Runs in MACE with MACE-MPA-0 gave the maximum zone-centre phonon frequency without LO shift, volume per atom and density of the 17 crystals of two elements listed in the table.

| crystal | structure | max. phonon at Γ, no LO shift (cm⁻¹) | volume per atom (Å³) | density (g/cm³) |
|---|---|---|---|---|
| GdCd | CsCl type | 102.4 | 27.150 | 8.247 |
| Au2Pb | cubic Laves | 149.4 | 22.485 | 14.798 |
| Au3Pd | Cu3Au type | 151.6 | 17.343 | 16.691 |
| Pt2W | Immm | 156.2 | 15.451 | 20.563 |
| HgO | zinc blende | 165.7 | 18.731 | 9.600 |
| Ti3Sn | Cu3Au type | 187.3 | 18.000 | 6.050 |
| NaMg | Pmmn | 188.7 | 28.001 | 1.402 |
| LiAg2 | cubic Laves | 222.5 | 20.304 | 6.070 |
| Co2Cu | P-3m1 | 246.5 | 11.231 | 8.941 |
| Co7Rh | Amm2 | 248.4 | 11.433 | 9.358 |
| TiCo3 | Cu3Au type | 282.4 | 11.670 | 7.992 |
| HfSi | rock salt | 289.3 | 18.999 | 9.028 |
| Al4Cu | Ccce | 313.6 | 17.008 | 3.348 |
| Ti2Pd | I4/mmm | 322.0 | 15.996 | 6.995 |
| Ga2S3 | R-3c | 324.9 | 18.841 | 4.153 |
| Si7C5 | P3m1 | 716.1 | 11.826 | 3.003 |
| AlH3 | R-3c | 1941.9 | 8.942 | 1.393 |

The maximum zone-centre phonon frequency without LO shift ranged from 102.4 cm⁻¹ for GdCd up to 1941.9 cm⁻¹ for AlH3. Crystals with a higher density mostly had a lower maximum zone-centre phonon frequency without LO shift. Against this tendency, the maximum zone-centre phonon frequency without LO shift of HfSi (289.3 cm⁻¹) was higher than that of Ti3Sn (187.3 cm⁻¹), even though HfSi had the higher density (9.028 g/cm³ against 6.050 g/cm³). The density of NaMg (1.402 g/cm³) was close to that of AlH3 (1.393 g/cm³). Their maximum zone-centre phonon frequency without LO shift still differed clearly, at 188.7 cm⁻¹ against 1941.9 cm⁻¹.